Below are Debye temperature, volume per atom and elastic constant C44 for 13 crystals of space group Pa-3. The values were computed with r2SCAN, using VASP 6.6.1.

| crystal | elastic Debye temperature (K) | volume per atom (Å³) | C44 (GPa) |
|---|---|---|---|
| AlSb | 313.07 | 27.1 | 38.4 |
| PtTe2 | 194.72 | 24.5 | 28.8 |
| PtSb2 | 299.32 | 22.9 | 57.1 |
| NiTe2 | 256.87 | 21.8 | 36.2 |
| PdSe2 | 183.30 | 20.2 | 27.6 |
| PdAs2 | 364.02 | 18.3 | 48.9 |
| PtAs2 | 384.32 | 18.1 | 80.0 |
| PdP2 | 539.83 | 15.7 | 78.1 |
| PtP2 | 501.63 | 15.6 | 105.4 |
| IrO2 | 540.19 | 9.8 | 171.3 |
| RuO2 | 719.79 | 9.5 | 176.9 |
| GeO2 | 819.77 | 8.7 | 174.5 |
| SiO2 | 1244.29 | 7.3 | 234.3 |

The table shows a tendency toward a smaller volume per atom in crystals with a higher Debye temperature. AlSb and PdSe2 depart from this. The Debye temperature of AlSb is higher (313.07 K against 183.30 K), but its volume per atom is larger (27.1 Å³ against 20.2 Å³).

Crystals that contain oxygen (4 of them) average 8.8 Å³ in volume per atom. The remaining crystals average 20.5 Å³. With only one element changing down its group, the volume per atom grows at each step (PtP2 15.6 Å³, PtAs2 18.1 Å³, PtSb2 22.9 Å³). Of the crystals listed, AlSb has the largest volume per atom and SiO2 the smallest.